### Crystals of space group Pmmm that contain platinum and their lattice parameter a and density

Here we compare 20 crystals of space group Pmmm that contain platinum. For each, the table gives the lattice parameter a and density. These were calculated with MACE-MPA-0, using MACE.

| crystal | a (Å) | density (g/cm³) |
|---|---|---|
| GaPtRe2 | 2.767 | 17.718 |
| NiPdPt2 | 2.752 | 15.874 |
| CoCuPt2 | 2.736 | 15.532 |
| Co2Ni3Pt3 | 3.679 | 14.098 |
| Fe2Ni2PdPt3 | 3.867 | 13.916 |
| Hf4AlGaPt2 | 3.055 | 13.630 |
| Pd3Pt3Si2 | 3.876 | 13.624 |
| Ni2PdPt | 2.720 | 13.069 |
| FeCoPdPt | 3.742 | 12.520 |
| Fe2CoPt | 2.724 | 11.740 |
| MnFePd5Pt | 3.930 | 11.541 |
| Co2Ni4PdPt | 3.651 | 11.088 |
| MnNi4Pd2Pt | 3.660 | 11.082 |
| MnCo4Pd2Pt | 3.756 | 11.023 |
| Fe2Ni4PdPt | 3.675 | 10.767 |
| Zn4Ni2PdPt | 2.839 | 10.550 |
| MnFe4Pd2Pt | 3.816 | 10.405 |
| MnFeNi5Pt | 3.644 | 10.351 |
| Fe3Ni8Pt | 3.615 | 9.892 |
| Al7Pt | 2.881 | 5.020 |

The range of the lattice parameter a runs from 2.720 Å for Ni2PdPt to 3.930 Å for MnFePd5Pt. Compare the density with the lattice parameter a. No clear pattern connects the two in this table. The 5 crystals that contain manganese have a mean lattice parameter a of 3.761 Å. The others have a mean of 3.239 Å.